For 12 crystals of space group P6_3/mmc that contain gold, the density, mean nearest-neighbour distance and formation energy were computed with PBEsol, using VASP. The results are given in the table. The mean atomic mass is included for reference. It is fixed by the formula, not computed.

```
crystal   density (g/cm³)  mean nearest-neighbour distance (Å)  mean atomic mass (u)  formation energy (eV/atom)
NiAuO2              10.71                                1.970                  71.9                       −0.63
TiAlAu               9.45                                2.643                  90.6                       −0.55
Ga3Au                9.46                                2.774                 101.5                       −0.02
CaAuAs               7.91                                2.756                 104.0                       −0.89
Cu2AuSn3             9.58                                2.613                 113.4                       −0.13
Ag3Au               12.91                                2.866                 130.1                       −0.04
InAuPd              13.47                                2.708                 139.4                       −0.36
AlAu2               14.31                                2.660                 140.3                       −0.30
InAuTe               9.14                                2.951                 146.5                       −0.05
GaAu2               15.37                                2.682                 154.6                       −0.10
InAu2               15.17                                2.778                 169.6                       −0.11
Au2Sn               14.40                                2.834                 170.9                       −0.02
```

InAuTe has the largest mean nearest-neighbour distance in the table (2.951 Å), and NiAuO2 the smallest (1.970 Å). The formation energy and the mean nearest-neighbour distance tend to go together in this table: a higher formation energy usually comes with a larger mean nearest-neighbour distance.

Cu2AuSn3 and CaAuAs go against this trend. Cu2AuSn3 has the higher formation energy of the two (−0.13 eV/atom against −0.89 eV/atom), yet its mean nearest-neighbour distance (2.613 Å) is smaller than that of CaAuAs (2.756 Å). The series AlAu2 2.660 Å, GaAu2 2.682 Å, InAu2 2.778 Å replaces one element by the next one down its group each time. The mean nearest-neighbour distance goes up at each step.